The table lists the Poisson's ratio and bulk modulus of 13 crystals of three elements, calculated with MACE-MPA-0 in MACE 0.3.16.

```json
[
  {"crystal": "Sb4Te3Se3 (C2/m)", "Poisson's ratio": 0.26, "bulk modulus (GPa)": 19.9},
  {"crystal": "In2SbAs (P-4m2)", "Poisson's ratio": 0.32, "bulk modulus (GPa)": 45.4},
  {"crystal": "Ga3InSb4 (Pmm2)", "Poisson's ratio": 0.29, "bulk modulus (GPa)": 46.9},
  {"crystal": "TiFe2Pd (P4mm)", "Poisson's ratio": 0.35, "bulk modulus (GPa)": 149.3},
  {"crystal": "VNiPt (P4/nmm)", "Poisson's ratio": 0.43, "bulk modulus (GPa)": 151.0},
  {"crystal": "TaWGe4 (P4/mmm)", "Poisson's ratio": 0.24, "bulk modulus (GPa)": 168.5},
  {"crystal": "HfFeNi (P-4m2)", "Poisson's ratio": 0.32, "bulk modulus (GPa)": 169.7},
  {"crystal": "CrBe2Co (Heusler)", "Poisson's ratio": 0.27, "bulk modulus (GPa)": 170.0},
  {"crystal": "Fe5NiPt2 (Cmmm)", "Poisson's ratio": 0.34, "bulk modulus (GPa)": 178.6},
  {"crystal": "ScNiPt4 (Cmmm)", "Poisson's ratio": 0.36, "bulk modulus (GPa)": 181.4},
  {"crystal": "Ga3In2N5 (R-3m)", "Poisson's ratio": 0.28, "bulk modulus (GPa)": 188.1},
  {"crystal": "TaVO4 (P2_1/c)", "Poisson's ratio": 0.30, "bulk modulus (GPa)": 201.6},
  {"crystal": "Co2NiIr (P4/mmm)", "Poisson's ratio": 0.26, "bulk modulus (GPa)": 229.9}
]
```

Among these crystals, the bulk modulus of Co2NiIr is highest, at 229.9 GPa. That of Sb4Te3Se3 is lowest, at 19.9 GPa. Knowing the Poisson's ratio of a crystal in this table says little about its bulk modulus. Averaged over the 3 crystals that contain antimony, the bulk modulus is 37.4 GPa. The remaining crystals average 178.8 GPa.